Below are 7 crystals that contain carbon. Their volume per atom, minimum direct gap and density were calculated with r2SCAN+rVV10. The program was the unnamed code. The mean atomic mass is not a result of the calculations. It follows from the formula.

```
crystal,structure,volume per atom (Å³),mean atomic mass (u),minimum direct gap (eV),density (g/cm³)
SnC,P6_3mc,16.0,65.4,1.1,6.80
Si6PbC7,R3m,11.3,32.8,1.1,4.83
ZrSi6C7,R3m,11.1,24.6,1.2,3.68
HfSi5C6,P3m1,11.2,32.6,1.6,4.85
CdCN2,R-3m,13.0,38.1,2.8,4.86
GeC,zinc blende,11.8,42.3,3.8,5.93
Li4TiCO6,C2,9.8,15.3,4.6,2.60
```

- Crystals with a higher density mostly have a higher mean atomic mass as well.
- The tendency does not hold for HfSi5C6 and Si6PbC7. The density of HfSi5C6 is 4.85 g/cm³, that of Si6PbC7 is 4.83 g/cm³. The mean atomic mass of HfSi5C6 is 32.6 u, that of Si6PbC7 is 32.8 u, so it is lower for HfSi5C6.
- Mean atomic mass in u, divided by volume per atom in Å³, gives the density up to a factor. This factor is 1.6605 for g/cm³.
- The density ranges from 2.60 g/cm³ for Li4TiCO6 to 6.80 g/cm³ for SnC.